# Mean nearest-neighbour distance and lattice parameter c for a set of crystals of space group Cmc2_1 that contain nitrogen

The table lists mean nearest-neighbour distance and lattice parameter c for 6 crystals of space group Cmc2_1 that contain nitrogen. All values were calculated with PET-MAD-S 1.6+D3(BJ) in UPET.

| crystal | mean nearest-neighbour distance (Å) | c (Å) |
|---|---|---|
| Si2N2O | 1.66 | 4.8485 |
| AsNF2 | 1.71 | 5.0465 |
| Zn2PN3 | 1.75 | 4.9087 |
| VZn2N3 | 1.86 | 5.2073 |
| TaZn2N3 | 1.96 | 5.3394 |
| Al3GaP2N2 | 2.03 | 5.6494 |

The largest lattice parameter c is found for Al3GaP2N2 (5.6494 Å), the smallest for Si2N2O (4.8485 Å). A tendency is seen: as the lattice parameter c rises, the mean nearest-neighbour distance mostly rises with it. Against this trend, the mean nearest-neighbour distance of AsNF2 (1.71 Å) is smaller than that of Zn2PN3 (1.75 Å), even though the lattice parameter c of AsNF2 (5.0465 Å) is larger than that of Zn2PN3 (4.9087 Å).